The minimum direct gap and formation energy given here for 13 crystals that contain bismuth were calculated, with PBE as the method and VASP as the code. The mean atomic mass is not a result of the calculations. It follows directly from the formula. Not every crystal here is known to be makeable. Calculations of this kind cannot show that, and some of these crystals exist only on paper.

| crystal | minimum direct gap (eV) | mean atomic mass (u) | formation energy (eV/atom) |
|---|---|---|---|
| TaBiP4O10 (Pc) | 1.40 | 42 | -1.7088 |
| Y2NbBiO7 (Imma) | 2.16 | 54 | -2.7819 |
| BiVO4 (I4_1/a) | 2.22 | 54 | -1.9790 |
| Bi2AsPO8 (C2) | 3.57 | 54 | -1.5772 |
| NaBiO3 (R-3) | 1.22 | 56 | -1.1785 |
| AlBiO3 (R3) | 2.69 | 57 | -1.9150 |
| NaGe2BiP4 (I-4) | 0.56 | 63 | 0.0160 |
| KHf2BiO6 (Amm2) | 3.83 | 70 | -2.7083 |
| Cs4BiSbCl12 (P-3m1) | 0.63 | 72 | -1.4206 |
| Li2Pt4BiAsO8 (P4mm) | 0.94 | 75 | -1.0083 |
| Na2Bi2SeS3 (Imm2) | 0.94 | 80 | -0.7087 |
| Al2BiSb (P-4m2) | 0.32 | 96 | -0.0454 |
| BiSbSe3 (Pnma) | 0.95 | 114 | -0.3124 |

KHf2BiO6 has the largest minimum direct gap in the table, 3.83 eV, and Al2BiSb the smallest, 0.32 eV. In most cases, the crystal with the higher formation energy has the smaller minimum direct gap. Against the tendency, the minimum direct gap of Bi2AsPO8 is larger than that of Y2NbBiO7 (3.57 eV against 2.16 eV), even though Bi2AsPO8 has the higher formation energy (-1.5772 eV/atom against -2.7819 eV/atom). Averaged over the 8 crystals that contain oxygen, the minimum direct gap is 2.25 eV. For the rest it is 0.68 eV.